The surface energy, density of states near the Fermi level and band gap in the following table are calculated values. They were obtained with PBE in VASP 6.6.1 for 13 films with (11-20) faces.

<table>
<tr><th>crystal</th><th>crystal structure</th><th>film</th><th>surface energy (J/m²)</th><th>DOS within 0.2 eV of the Fermi level (states/eV per atom)</th><th>band gap (eV)</th></tr>
<tr><td>TiNbAlC(11-20)</td><td>P-6m2</td><td>7.7 Å</td><td>2.540</td><td>0.59</td><td>0.000</td></tr>
<tr><td>CoPdO2(11-20)</td><td>R-3m</td><td>7.2 Å</td><td>1.405</td><td>0.57</td><td>0.000</td></tr>
<tr><td>SrZnAlSi2(11-20)</td><td>P3m1</td><td>6.2 Å</td><td>0.740</td><td>0.29</td><td>0.000</td></tr>
<tr><td>AgAu(11-20)</td><td>R-3m</td><td>8.8 Å</td><td>0.883</td><td>0.32</td><td>0.000</td></tr>
<tr><td>Sb(11-20)</td><td>R-3m</td><td>4.4 Å</td><td>0.241</td><td>0.31</td><td>0.000</td></tr>
<tr><td>Co2Rh(11-20)</td><td>CdI2 type</td><td>5.2 Å</td><td>2.201</td><td>1.17</td><td>0.000</td></tr>
<tr><td>ZnCd(11-20)</td><td>WC type</td><td>7.3 Å</td><td>0.427</td><td>0.45</td><td>0.000</td></tr>
<tr><td>PtTe(11-20)</td><td>R-3m</td><td>7.9 Å</td><td>0.730</td><td>0.48</td><td>0.000</td></tr>
<tr><td>Re(11-20)</td><td>hcp</td><td>6.9 Å</td><td>3.214</td><td>0.99</td><td>0.000</td></tr>
<tr><td>Al5Ni2(11-20)</td><td>R-3m</td><td>7.1 Å</td><td>1.295</td><td>0.54</td><td>0.000</td></tr>
<tr><td>TiTaC2(11-20)</td><td>R-3m</td><td>4.7 Å</td><td>3.625</td><td>0.52</td><td>0.000</td></tr>
<tr><td>ZrNbSiB(11-20)</td><td>R3m</td><td>5.1 Å</td><td>2.313</td><td>0.69</td><td>0.000</td></tr>
<tr><td>TaNbC2(11-20)</td><td>P-6m2</td><td>7.4 Å</td><td>2.280</td><td>0.54</td><td>0.000</td></tr>
</table>

If you compare the surface energy and the density of states near the Fermi level column, you will see that a higher surface energy mostly goes with a higher density of states near the Fermi level. TiTaC2(11-20) and Co2Rh(11-20) go against this tendency. The surface energy is 3.625 J/m² for TiTaC2(11-20) and 2.201 J/m² for Co2Rh(11-20), so it is higher for TiTaC2(11-20), but the density of states near the Fermi level of TiTaC2(11-20) is lower: 0.52 states/eV per atom compared with 1.17 states/eV per atom. The 3 crystals that contain carbon have a mean surface energy of 2.815 J/m², the others one of 1.345 J/m².